# Crystals of space group P6_3mc and their Young's modulus, elastic constant C12 and elastic constant C44

Listed here are 11 crystals of space group P6_3mc with their Young's modulus, elastic constant C12 and elastic constant C44, each obtained from a PET-OMat-S calculation in UPET 0.3.1.

\begin{tabular}{lrrr}
\hline
crystal & Young's modulus (GPa) & C12 (GPa) & C44 (GPa) \\
\hline
TiAlWC & 277.9 & 105.41 & 126.22 \\
CaAuSb & 61.3 & 64.17 & 25.51 \\
Al4AsP3 & 112.8 & 54.84 & 38.07 \\
HfTaFe4 & 163.1 & 52.85 & 59.24 \\
MgHgS2 & 48.3 & 44.80 & 15.98 \\
Ga4SbP3 & 101.6 & 41.48 & 34.63 \\
HgS & 44.6 & 40.32 & 14.28 \\
AlGaInAs3 & 81.2 & 39.94 & 27.56 \\
KMgAs & 34.0 & 25.11 & 6.79 \\
Na6ZnSe3S & 29.9 & 23.17 & 12.09 \\
K6ZnTe4 & 18.3 & 11.65 & 7.29 \\
\hline
\end{tabular}

Crystals with a higher Young's modulus mostly have a higher elastic constant C44 as well, though not in every case. The trend does not hold for KMgAs and Na6ZnSe3S. Although KMgAs has the higher Young's modulus (34.0 GPa against 29.9 GPa), its elastic constant C44 is lower: 6.79 GPa against 12.09 GPa. The 3 crystals that contain aluminium have a mean elastic constant C44 of 63.95 GPa, and the others one of 21.98 GPa.